For 17 crystals of two elements, the table lists density of states near the Fermi level and volume per atom. These are calculated values, obtained with HSEsol in the unnamed code. The mean atomic mass isn't a calculated result, of course: it follows directly from the formula.

```
crystal  structure  mean atomic mass (u)  DOS within 0.2 eV of the Fermi level (states/eV per atom)  volume per atom (Å³)
CoSi     CsCl type                  43.5                                                       0.09                10.255
Cu3Pd     P6_3/mmc                  74.3                                                       0.24                12.288
CoW           Pmma                 121.4                                                       0.61                12.395
VSi2          Cmcm                  35.7                                                       0.29                12.532
NiS      NiAs type                  45.4                                                       0.47                12.591
AlRu     CsCl type                  64.0                                                       0.61                12.894
Ta2C     CdI2 type                 124.6                                                       0.20                13.517
TiSi2         Cmcm                  34.7                                                       0.19                13.714
V2Sn        I4/mmm                  73.5                                                       0.43                15.035
Ti3Ir        Pm-3n                  84.0                                                       0.81                15.105
Hf2N     CdI2 type                 123.7                                                       0.55                15.236
Ti2S      P6_3/mmc                  42.6                                                       0.41                15.325
Ti4Al3      P6/mmm                  38.9                                                       0.41                15.726
Nb4Al3      P6/mmm                  64.7                                                       0.61                16.281
Pd3Se2         R32                  95.4                                                       0.28                18.128
Hf2S      P6_3/mmc                 129.7                                                       0.31                18.926
BaSi2    CdI2 type                  64.5                                                       0.22                24.715
```

The volume per atom ranges from 10.255 Å³ for CoSi up to 24.715 Å³ for BaSi2. The volume per atom does not follow the mean atomic mass in any clear way in this set. AlRu and BaSi2 have almost the same mean atomic mass (64.0 u and 64.5 u), but their volume per atom differs clearly (12.894 Å³ against 24.715 Å³).